Defect formation energy and density of states near the Fermi level of point defects in crystals that contain ruthenium

Listed below are 7 point defects in crystals that contain ruthenium together with their defect formation energy and density of states near the Fermi level, each obtained from an LDA calculation in VASP.

```
crystal     crystal structure                                                            defect  defect formation energy (eV)  DOS within 0.4 eV of the Fermi level (states/eV per atom)
IrRu                  WC type                               Ir-on-Ru antisite, cell of 36 atoms                           0.2                                                       0.93
Ti2TaRu3               P4/mmm                               Ru-on-Ti antisite, cell of 24 atoms                           2.7                                                       0.70
Ru2B3                P6_3/mmc                  Ru-on-B antisite (6-fold site), cell of 40 atoms                           8.2                                                       0.37
Ru3OsB8                  Amm2                        Ru vacancy (site 2 of 2), cell of 35 atoms                           3.9                                                       0.22
SrRuO3                   Cmcm                                      Ru vacancy, cell of 29 atoms                           3.1                                                       0.68
Al2Cu3Ru3                R-3m       Ru-on-Cu antisite (next to 2 Cu and 6 Ru), cell of 32 atoms                           0.6                                                       0.71
CoPd2RuSi8               P2/m  Si vacancy (next to 2 Co, 1 Pd, 1 Ru and 6 Si), cell of 23 atoms                           2.2                                                       0.40
```

In terms of density of states near the Fermi level, the Ir-on-Ru antisite in IrRu (0.93 states/eV per atom) and the Ru vacancy in Ru3OsB8 (0.22 states/eV per atom) mark the two ends of the range. There is a general tendency for the density of states near the Fermi level to be lower where the defect formation energy is higher, although the pattern is not strict. One departure from the trend involves the Ru-on-Ti antisite in Ti2TaRu3 and the Si vacancy in CoPd2RuSi8. The defect formation energy is 2.7 eV for the Ru-on-Ti antisite in Ti2TaRu3 and 2.2 eV for the Si vacancy in CoPd2RuSi8, whereas the density of states near the Fermi level is 0.70 states/eV per atom and 0.40 states/eV per atom respectively, so the density of states near the Fermi level of the Ru-on-Ti antisite in Ti2TaRu3 is higher despite its higher defect formation energy.